# Calculated maximum atomic spin moment and volume per atom for crystals that contain vanadium

For 9 crystals that contain vanadium, we calculated the maximum atomic spin moment and volume per atom with PBE+U in VASP, and the results are collected below. Unlike the other columns, the mean atomic mass comes straight from the formula rather than from the calculations.

\begin{tabular}{lrrr}
\hline
crystal & max. spin moment of an atom (μB) & mean atomic mass (u) & volume per atom (Å³) \\
\hline
VFe2CoO6 (P-1) & 4.2 & 31.76 & 10.19 \\
RbVAgO3 (Cmcm) & 1.1 & 48.71 & 16.23 \\
KSr3V4O12 (P2) & 1.0 & 34.89 & 11.95 \\
Cs2LaV2O7 (P-1) & 1.0 & 51.55 & 16.00 \\
CsRbVF6 (Cmcm) & 1.0 & 42.59 & 18.68 \\
BaLiV2O6 (P4/mmm) & 0.7 & 34.21 & 11.61 \\
V4SnO12 (C2) & 0.0 & 30.26 & 15.80 \\
Li2VOF5 (P3\_1) & 0.0 & 19.53 & 10.59 \\
Ba3CaV2O9 (P6\_3/mmc) & 0.0 & 46.53 & 14.62 \\
\hline
\end{tabular}

Crystals with a higher mean atomic mass mostly show a larger volume per atom as well, with some exceptions. One exception is KSr3V4O12 against V4SnO12: KSr3V4O12 has the higher mean atomic mass (34.89 u against 30.26 u), yet its volume per atom is smaller, at 11.95 Å³ compared with 15.80 Å³. Another counter-example: although Cs2LaV2O7 has a higher mean atomic mass than CsRbVF6 (51.55 u and 42.59 u respectively), its volume per atom is smaller, at 16.00 Å³ compared with 18.68 Å³. In this set, VFe2CoO6 has the smallest volume per atom, at 10.19 Å³, and CsRbVF6 the largest volume per atom, at 18.68 Å³.